Mean nearest-neighbour distance and ionisation energy of films that contain selenium

The table lists the mean nearest-neighbour distance and ionisation energy of 13 films that contain selenium. All values were calculated with PBE in GPAW 26.7.0.

| crystal | crystal structure | film | mean nearest-neighbour distance (Å) | ionisation energy (eV) |
|---|---|---|---|---|
| NaCrSe2(11-20) | R-3m | 7.6 Å | 2.57 | 4.2 |
| Bi2SeO2(101) | I4/mmm | 7.5 Å | 2.32 | 4.8 |
| ZnHg2SeS2(11-20) | P3m1 | 8.3 Å | 2.45 | 5.7 |
| Cd2SeS(11-20) | – | 8 Å, Se at the surface | 2.55 | 6.0 |
| ZnHgSe2(11-20) | R3m | 8.5 Å | 2.50 | 5.6 |
| Y2Se2S(11-20) | P-6m2 | 8.8 Å | 2.70 | 4.1 |
| ZnSe(11-20) | – | 8 Å, Se at the surface | 2.42 | 5.9 |
| ZnCd2SeS2(11-20) | P3m1 | 6.2 Å | 2.44 | 5.8 |
| Pb5Se2S3(010) | Immm | 6.1 Å | 2.74 | 4.4 |
| NaGaSe2(101) | I4/mcm | 4.9 Å | 2.59 | 4.5 |
| Zn2SeS(11-20) | P3m1 | 3.9 Å | 2.30 | 6.1 |
| Ge5Se2O8(001) | – | 9 Å, Se at the surface | 1.84 | 6.3 |
| Ge5Te3SeS(010) | Cm | 8.2 Å | 2.63 | 4.9 |

The ionisation energy ranges from 4.1 eV for Y2Se2S(11-20) to 6.3 eV for Ge5Se2O8(001). Ionisation energy and mean nearest-neighbour distance mostly run in opposite directions. A higher ionisation energy usually comes with a smaller mean nearest-neighbour distance. An exception is Cd2SeS(11-20). Its ionisation energy of 6.0 eV is higher than the 4.8 eV of Bi2SeO2(101). Its mean nearest-neighbour distance of 2.55 Å is larger than the 2.32 Å of Bi2SeO2(101). For the 5 crystals that contain zinc, the ionisation energy averages 5.8 eV. The remaining crystals average 4.9 eV.